### Calculated density, shear modulus, volume per atom and maximum zone-centre phonon frequency without LO shift for crystals that contain molybdenum

All 13 crystals that contain molybdenum in the table were run with LDA in GPAW 26.7.0, and the columns give density, shear modulus, volume per atom and maximum zone-centre phonon frequency without LO shift.

```
crystal,structure,density (g/cm³),shear modulus (GPa),volume per atom (Å³),"max. phonon at Γ, no LO shift (cm⁻¹)"
MoTeSe,P-6m2,7.807,39.9,21.448,343
WMoSe4,P-6m2,8.502,42.4,19.389,356
TaRuWMo,F-43m,15.458,122.2,15.088,234
TiTaMo2,Heusler,11.329,51.3,15.417,274
CaMoS4,I4_1/a,3.295,14.0,22.197,487
WMoTe4,P-6m2,9.183,38.7,23.814,295
AgMo3,Cu3Au type,10.942,103.9,15.014,240
NbMo,CsCl type,9.863,90.2,15.898,261
MoS2,P6_3/mmc,5.243,46.2,16.898,475
WMoS4,P-6m2,6.647,47.5,16.988,473
Nb2WMo,P2/m,12.110,89.2,15.960,268
TaMoC2,P-6m2,11.915,192.2,10.484,724
TaW2Mo,F-43m,17.126,132.2,15.625,232
```

For CaMoS4 the shear modulus is 14.0 GPa, the lowest in the set, whereas TaMoC2 reaches 192.2 GPa, the highest. Crystals with a higher shear modulus mostly have a smaller volume per atom, though not in every case.

Against the tendency, NbMo and TiTaMo2 stand the other way round in volume per atom: NbMo has the higher shear modulus (90.2 GPa vs. 51.3 GPa), but a volume per atom of 15.898 Å³, which is larger than 15.417 Å³. Going down the group in WMoS4 47.5 GPa, WMoSe4 42.4 GPa, WMoTe4 38.7 GPa, the shear modulus falls at every step. For the 4 entries that contain tantalum, the mean shear modulus comes to 124.5 GPa. The remaining crystals average 56.9 GPa.